# Band gap and volume per atom of crystals that contain oxygen

For this exercise I calculated the band gap and volume per atom of 13 crystals that contain oxygen with HSE06+D3(BJ), running the unnamed code, and collected the results in the table below.

\begin{tabular}{lrrr}
\hline
crystal & structure & band gap (eV) & volume per atom (Å³) \\
\hline
ZrO2 & R-3m & 5.66 & 13.041 \\
CuO & P3\_221 & 0.00 & 9.213 \\
HfTiO6 & Pm & 3.90 & 10.585 \\
HC5SIO & P2\_1/c & 1.78 & 16.073 \\
Nb2O5 & C2/m & 3.79 & 13.667 \\
NiO2 & P6\_3mc & 2.71 & 9.667 \\
HgO & P3\_221 & 2.69 & 16.319 \\
CdO & rock salt & 0.98 & 12.648 \\
H5C9SClO & P-1 & 2.04 & 11.145 \\
AlGaO3 & Cmc2\_1 & 5.14 & 9.679 \\
H4C9N2O & C2/m & 2.85 & 9.766 \\
NbO2 & Cm & 0.00 & 11.798 \\
AgCNO & P2\_1/m & 4.46 & 14.979 \\
\hline
\end{tabular}

Sorting the table by volume per atom does not bring the band gap values into any recognizable order. A similar volume per atom does not guarantee a similar band gap. For NiO2 I get 9.667 Å³ and 2.71 eV, for AlGaO3 9.679 Å³ and 5.14 eV.